Table of energy above the bulk, ionisation energy and layer spacing for sheets that contain selenium

The table below holds the energy above the bulk, ionisation energy and layer spacing for 6 sheets that contain selenium. All values are computed with r2SCAN+D3(BJ) in VASP.

```
crystal	form	energy above the bulk (J/m²)	ionisation energy (eV)	layer spacing (Å)
TiSn2Se6	2 layers	0.319	6.00	6.18
HfSnSe2S2	2 layers	0.309	6.41	6.13
Sb4Te5Se	2 layers	0.328	4.86	10.29
HfSe2	3 layers	0.356	5.87	6.22
Pt2Se3S	2 layers	0.455	5.35	5.37
Bi2TeSe2	2 layers	0.319	5.83	9.97
```

In this table HfSnSe2S2 reaches the highest ionisation energy, 6.41 eV, while Sb4Te5Se has the lowest ionisation energy, 4.86 eV. I see a tendency for crystals with a higher ionisation energy to have a lower energy above the bulk, with some exceptions. Against this tendency, the energy above the bulk of HfSe2 (0.356 J/m²) is higher than that of Sb4Te5Se (0.328 J/m²), although HfSe2 has a higher ionisation energy (5.87 eV against 4.86 eV).